This entry holds the density and lattice parameter a of 8 crystals with the rock-salt structure that contain molybdenum, as calculated with PBE in VASP. The mean atomic mass is not a calculated result. It follows directly from the formula.

<table>
<tr><th>crystal</th><th>density (g/cm³)</th><th>a (Å)</th><th>mean atomic mass (u)</th></tr>
<tr><td>BeMo</td><td>7.1</td><td>4.62</td><td>52.48</td></tr>
<tr><td>MoF</td><td>6.9</td><td>4.79</td><td>57.47</td></tr>
<tr><td>MoBi</td><td>11.0</td><td>5.69</td><td>152.47</td></tr>
<tr><td>FeMo</td><td>8.9</td><td>4.84</td><td>75.90</td></tr>
<tr><td>NdMo</td><td>7.8</td><td>5.90</td><td>120.09</td></tr>
<tr><td>GaMo</td><td>8.2</td><td>5.13</td><td>82.84</td></tr>
<tr><td>TbMo</td><td>10.1</td><td>5.52</td><td>127.44</td></tr>
<tr><td>MoSb</td><td>8.6</td><td>5.52</td><td>108.86</td></tr>
</table>

The lattice parameter a is largest for NdMo, with 5.90 Å, and smallest for BeMo, with 4.62 Å. Broadly, a higher mean atomic mass comes with a larger lattice parameter a in this table, although the pattern is not strict. The tendency does not hold for MoBi and NdMo. Although MoBi has the higher mean atomic mass, 152.47 u compared with 120.09 u, its lattice parameter a of 5.69 Å is smaller than the 5.90 Å of NdMo.